This table gives the minimum direct gap, electron affinity and ionisation energy of 7 films with (110) faces that contain selenium. All values were calculated with PBE+D3(BJ) using VASP 6.6.1. All calculations used structures that had previously been relaxed with PBE.

```
crystal	crystal structure	film	minimum direct gap (eV)	electron affinity (eV)	ionisation energy (eV)
KAg3Se2(110)	C2/m	12.7 Å	1.6	3.28	4.79
Si4SeO7(110)	–	12 Å, Se at the surface	2.7	3.89	6.56
CdSe(110)	zinc blende	6.6 Å	1.5	4.20	5.66
InAgSe2(110)	I-42d	6.6 Å	1.3	4.31	5.65
ZnSe2(110)	Pa-3	9.0 Å	0.9	4.36	5.22
HgSe(110)	zinc blende	11.1 Å	0.3	5.00	5.31
SnSeS(110)	Imma	8.1 Å	0.7	5.16	5.83
```

There is a general tendency for the minimum direct gap to be smaller when the electron affinity is larger. For Si4SeO7(110) and KAg3Se2(110), the trend is reversed: Si4SeO7(110) has the larger electron affinity of the two (3.89 eV and 3.28 eV), but the minimum direct gap of Si4SeO7(110) (2.7 eV) is larger than that of KAg3Se2(110) (1.6 eV). The minimum direct gap ranges from 0.3 eV for HgSe(110) to 2.7 eV for Si4SeO7(110).